The shear modulus and longitudinal speed of sound of crystals of three elements

Calculations with PET-OMat-S in UPET give the shear modulus and longitudinal speed of sound of the 15 crystals of three elements listed in the table below. The mean atomic mass in the table is not a result of the calculations. It follows directly from the formula.

```
crystal   structure  mean atomic mass (u)  shear modulus (GPa)  longitudinal speed of sound (km/s)
Sr4GeBr4      P-43m                 82.53                    4                                2.93
MgMnTe2         R3m                 83.61                   12                                3.55
SrCdGe        P-6m2                 90.89                   22                                3.59
MgTaPt2      P4/mmm                148.85                   80                                4.13
LaCo2Si        R-3m                 71.22                   32                                4.25
CoNiPd4      P4/nmm                 90.55                   64                                4.79
Ni2CuPt        P3m1                 94.00                   72                                4.82
Al4Pt3Rh         R3                 99.51                   74                                4.99
WSiGe          Fdd2                 94.85                   76                                5.15
NiCu3Ru        I4mm                 70.08                   60                                5.19
TiVGe2         Immm                 61.02                   40                                5.26
Zr2HfN3      I4/mmm                 67.16                  130                                6.67
Al5Co4Ru     P4/mmm                 47.17                  105                                6.99
Li3NiC4        Immm                 15.94                   48                                7.15
TiSi3C4       P-4m2                 22.52                   85                                9.51
```

As a broad tendency, the crystals with the higher longitudinal speed of sound are those with the lower mean atomic mass, but the tendency admits exceptions. One departure from the rule is found in Al4Pt3Rh, whose longitudinal speed of sound of 4.99 km/s is higher than the 2.93 km/s of Sr4GeBr4, while its mean atomic mass of 99.51 u is higher than the 82.53 u of Sr4GeBr4. The longitudinal speed of sound spans a range from 2.93 km/s for Sr4GeBr4 up to 9.51 km/s for TiSi3C4.